Density and mean nearest-neighbour distance of crystals of space group Fmm2: calculated values

Calculated values of the density and mean nearest-neighbour distance are reported here for 7 crystals of space group Fmm2. All calculations were carried out in SIESTA 5.4.2 at the WC level.

```
crystal       density (g/cm³)  mean nearest-neighbour distance (Å)
Si3SnO8                  2.27                                1.643
Ta2W2CN3                15.49                                2.199
Ta2W2C3N                15.10                                2.201
CoCu2SnS4                4.73                                2.264
FeCu2SnS4                4.59                                2.294
Cu2HgGeTe2S2             6.23                                2.412
W3Si5Ge                 10.22                                2.604
```

The largest mean nearest-neighbour distance in the table is found for W3Si5Ge (2.604 Å), the smallest for Si3SnO8 (1.643 Å). The values show no evident connection between the mean nearest-neighbour distance and the density.